Exercise: comparing volume per atom, minimum optical phonon frequency and maximum zone-centre phonon frequency without LO shift across crystals that contain gallium

Let us work through a set of 15 crystals that contain gallium. Their volume per atom, minimum optical phonon frequency and maximum zone-centre phonon frequency without LO shift were calculated with UPET 0.3.1 at the PET-MAD-S 1.6+D3(BJ) level and are listed below.

| crystal | structure | volume per atom (Å³) | min. optical phonon at Γ (cm⁻¹) | max. phonon at Γ, no LO shift (cm⁻¹) |
|---|---|---|---|---|
| Sc2GaInB2N6 | C2 | 10.95 | -38.89 | 1707.8 |
| Sc2GaB3N6 | Cm | 10.03 | -101.25 | 1232.1 |
| GaAl3N4 | P3m1 | 10.56 | 136.03 | 823.6 |
| YSc3Ga2N6 | Pmm2 | 11.23 | -105.54 | 700.5 |
| GaN | wurtzite | 11.27 | 141.90 | 690.5 |
| GaAgO2 | P6_3/mmc | 11.84 | 30.97 | 687.5 |
| GaInO3 | P6_3/mmc | 11.41 | 88.79 | 680.7 |
| GaAuF4 | Cmmm | 14.38 | 15.54 | 572.9 |
| Al2Ga2InP5 | Cm | 21.04 | 72.08 | 443.7 |
| Ga2Cu2SeS3 | C2 | 19.05 | 64.23 | 346.4 |
| Ga2SeS | R3m | 22.83 | 65.28 | 340.2 |
| AlGa3Sb3As | R3m | 26.90 | 40.27 | 338.7 |
| GaInSe3 | P6_3/mmc | 24.50 | -131.76 | 270.9 |
| GaIn3TeSe3 | Pm | 29.39 | 38.61 | 254.6 |
| GaSb3Te2Se4 | Cm | 27.32 | -32.56 | 206.2 |

As a rule, a higher maximum zone-centre phonon frequency without LO shift tends to come with a smaller volume per atom in this table, though not in every case. An exception appears with Sc2GaInB2N6 and Sc2GaB3N6. Although Sc2GaInB2N6 has the higher maximum zone-centre phonon frequency without LO shift (1707.8 cm⁻¹ against 1232.1 cm⁻¹), its volume per atom of 10.95 Å³ is larger than the 10.03 Å³ of Sc2GaB3N6. The volume per atom ranges from 10.03 Å³ for Sc2GaB3N6 up to 29.39 Å³ for GaIn3TeSe3. Before going on, check the phonon frequencies for negative values. A negative value here means the frequency is imaginary, and that in turn means the structure is not stable in this form. Calculations like these do not show whether all of these crystals can be made, and some of them exist only on paper.